# Computed density and lattice parameter b for crystals of space group Pmmm that contain gold

For 8 crystals of space group Pmmm that contain gold, I calculated the density and lattice parameter b with PBEsol as implemented in the unnamed code. The results are collected in the following table.

```
crystal,density (g/cm³),b (Å)
NiAuPd4Sn2,12.3,3.9925
Co2Cu2AgAuSn2,11.2,4.1791
Zn6Ni5Au,10.1,5.3514
MnAlNiAu,10.5,3.7667
CoCuAuSn,12.5,3.8966
Ag3AuPd3Sb,12.2,4.1331
Fe3Ni8Au,10.3,3.5695
Cu2AuPd6Sn3,11.7,4.0160
```

Zn6Ni5Au has the largest lattice parameter b in the table, at 5.3514 Å, while the smallest lattice parameter b, 3.5695 Å, belongs to Fe3Ni8Au. The lattice parameters b show no clear dependence on the densities in this table.